# Computed surface energy, minimum direct gap, mean nearest-neighbour distance and ionisation energy of films with (110) faces

For 15 films with (110) faces, the following table gives the surface energy, minimum direct gap, mean nearest-neighbour distance and ionisation energy. These values come from calculations with HSE06, carried out in the unnamed code.

| crystal | crystal structure | film | surface energy (J/m²) | minimum direct gap (eV) | mean nearest-neighbour distance (Å) | ionisation energy (eV) |
|---|---|---|---|---|---|---|
| Cu2SiS3(110) | Cmc2_1 | 5.4 Å | 0.38 | 2.44 | 2.136 | 6.153 |
| Ga2GeTe(110) | I-42d | 8.4 Å | 0.55 | 1.55 | 2.514 | 4.978 |
| Mg2V2O7(110) | C2/m | 5.0 Å | 0.50 | 4.56 | 1.749 | 8.606 |
| SnO2(110) | Pbcn | 3.7 Å | 1.17 | 3.55 | 1.956 | 8.870 |
| Ba4P2O(110) | Cmce | 9.7 Å | 0.56 | 1.45 | 2.783 | 2.740 |
| ZnBeTe2(110) | I-42d | 10.3 Å | 0.35 | 2.90 | 2.462 | 5.747 |
| AlWO4(110) | C2/m | 9.7 Å | 1.49 | 2.24 | 1.852 | 6.082 |
| Cs4TlCl5(110) | I4 | 7.6 Å | 0.15 | 5.05 | 3.302 | 5.688 |
| Bi2SeO6(110) | Ccce | 5.3 Å | 0.11 | 4.42 | 1.853 | 7.151 |
| YTaO4(110) | C2/c | 4.7 Å | 1.04 | 5.80 | 1.928 | 7.364 |
| ZrO2(110) | P2_1/c | 7.3 Å | 1.29 | 5.42 | 2.014 | 7.042 |
| Sr2ZnAsP(110) | Cmc2_1 | 4.1 Å | 0.66 | 1.65 | 2.582 | 3.509 |
| Mg2SbN3(110) | Cmc2_1 | 5.1 Å | 1.79 | 1.93 | 1.955 | 5.827 |
| ZnMoO4(110) | P2/c | 7.2 Å | 0.43 | 4.33 | 1.793 | 9.043 |
| CdSiP2(110) | I-42d | 14.0 Å | 0.78 | 1.88 | 2.306 | 5.932 |

The two ends of the table in minimum direct gap are YTaO4(110), with 5.80 eV, and Ba4P2O(110), with 1.45 eV, the former having the largest minimum direct gap and the latter the smallest minimum direct gap. On the whole, the minimum direct gap and the ionisation energy rise together: where the minimum direct gap is larger, the ionisation energy is mostly higher too, with some exceptions. Compare Cs4TlCl5(110) with Cu2SiS3(110): Cs4TlCl5(110) has the larger minimum direct gap, 5.05 eV against 2.44 eV, while its ionisation energy of 5.688 eV is lower than the 6.153 eV of Cu2SiS3(110). The same reversal appears when ZrO2(110) is compared with SnO2(110). The minimum direct gap of ZrO2(110), 5.42 eV, is larger than that of SnO2(110), 3.55 eV, whereas the ionisation energy of ZrO2(110) is lower, at 7.042 eV against 8.870 eV.